## Table of density of states near the Fermi level and net spin moment per atom for films that contain manganese

The density of states near the Fermi level and net spin moment per atom given here for 7 films that contain manganese come from r2SCAN+rVV10 calculations in the unnamed plane-wave code. Structures had been relaxed with PBEsol before these calculations.

| crystal | crystal structure | film | DOS within 0.2 eV of the Fermi level (states/eV per atom) | net moment per atom (μB) |
|---|---|---|---|---|
| Mn3Sn(0001) | P6_3/mmc | 4.2 Å | 0.843 | 2.656 |
| MnPt3(111) | Cu3Au type | 4.5 Å | 0.778 | 1.268 |
| MgMnGe(100) | P4/nmm | 3.8 Å | 0.593 | 1.201 |
| ZrMn2(10-10) | P6_3/mmc | 4.2 Å | 0.797 | 1.680 |
| MnCo2Si(110) | Heusler | 3.9 Å | 0.732 | 1.451 |
| LaMnSi2(001) | Cmcm | 6.0 Å | 0.328 | 0.669 |
| LaMnAs(100) | P4/nmm | 8.0 Å | 0.770 | 0.768 |

The net spin moment per atom is largest for Mn3Sn(0001) and smallest for LaMnSi2(001), at 2.656 μB and 0.669 μB. As a rule, the density of states near the Fermi level is higher where the net spin moment per atom is larger. Against this, MgMnGe(100) has a larger net spin moment per atom than LaMnAs(100) (1.201 μB against 0.768 μB) but a lower density of states near the Fermi level (0.593 states/eV per atom against 0.770 states/eV per atom).